Here we have 13 crystals that contain bismuth, and the table gives their maximum zone-centre phonon frequency without LO shift and mean nearest-neighbour distance as we calculate them with PBEsol in VASP 6.6.1.

```
crystal	max. phonon at Γ, no LO shift (cm⁻¹)	mean nearest-neighbour distance (Å)
BaSrBi (Imm2)	109.6	3.48
KBiTe2 (R-3m)	129.7	3.23
AuPd2Bi (Heusler)	135.1	2.84
LiIn2Bi (Heusler)	147.0	3.24
TlBiBr4 (Cmmm)	156.8	2.90
NaBiSe2 (R-3m)	166.9	2.96
AuPdSnBi (P3m1)	177.4	2.76
KMgBi (P4/nmm)	249.0	3.20
Li3LaBi2 (P-3m1)	358.4	2.91
AgBiO2 (P4mm)	373.2	2.27
PbBiClO2 (Cmcm)	526.0	2.47
TiPbBi2O6 (R3)	603.8	2.09
AlBiO4 (P3_221)	825.7	1.81
```

Mean nearest-neighbour distance and maximum zone-centre phonon frequency without LO shift tend to pull in opposite directions here: a larger mean nearest-neighbour distance usually comes with a lower maximum zone-centre phonon frequency without LO shift. KMgBi breaks this: its mean nearest-neighbour distance is 3.20 Å against 2.84 Å for AuPd2Bi, so it has the larger mean nearest-neighbour distance, yet its maximum zone-centre phonon frequency without LO shift of 249.0 cm⁻¹ is higher than the 135.1 cm⁻¹ of AuPd2Bi. Li3LaBi2 and AuPdSnBi break the pattern too: Li3LaBi2 has the larger mean nearest-neighbour distance (2.91 Å against 2.76 Å), yet its maximum zone-centre phonon frequency without LO shift is higher, 358.4 cm⁻¹ against 177.4 cm⁻¹. BaSrBi has the largest mean nearest-neighbour distance in the table, 3.48 Å, and AlBiO4 has the smallest, 1.81 Å.